**Outward shift of the neighbours and maximum shift of a host atom of point defects in crystals that contain nitrogen**

Using VASP and PBEsol, the outward shift of the neighbours and maximum shift of a host atom were calculated for 9 point defects in crystals that contain nitrogen. The results are tabulated below.

```
crystal,crystal structure,defect,mean outward shift of neighbours (Å),max. shift of a host atom (Å)
Hf4CN3,Pm-3m,"C vacancy, cell of 31 atoms",0.059,0.06
YSc2InN4,R-3m,"In-on-Sc antisite, cell of 32 atoms",0.053,0.07
Sc3AlN4,R-3m,"N vacancy (next to 3 Al and 3 Sc), cell of 31 atoms",0.069,0.09
ScInN2,Pmm2,"Sc vacancy (site 1 of 3), cell of 23 atoms",0.162,0.17
La3InN,Pm-3m,"La vacancy, cell of 39 atoms",0.151,0.20
Al3B5N8,Cm,"N vacancy (site 7 of 8), cell of 31 atoms",0.131,0.21
Ga3PN2,P3m1,"Ga-on-N antisite (site 3 of 4), cell of 36 atoms",0.282,0.36
AlGa5As2N4,P3m1,"As-on-N antisite (site 3 of 4), cell of 36 atoms",0.332,0.36
AlBN2,P3m1,"N vacancy (next to 1 Al and 3 B), cell of 35 atoms",0.125,0.57
```

- The maximum shifts of a host atom range from 0.06 Å for the C vacancy in Hf4CN3 to 0.57 Å for the N vacancy in AlBN2.
- There is a general tendency for the maximum shift of a host atom to increase along with the outward shift of the neighbours, with some departures from it.
- The Sc vacancy in ScInN2 and the N vacancy in AlBN2 run counter to this tendency. The Sc vacancy in ScInN2 has the larger outward shift of the neighbours of the two, 0.162 Å against 0.125 Å, but a smaller maximum shift of a host atom, 0.17 Å against 0.57 Å.
- Of the crystals in the table, 3 contain scandium. Their mean maximum shift of a host atom is 0.11 Å, while that of the rest is 0.29 Å.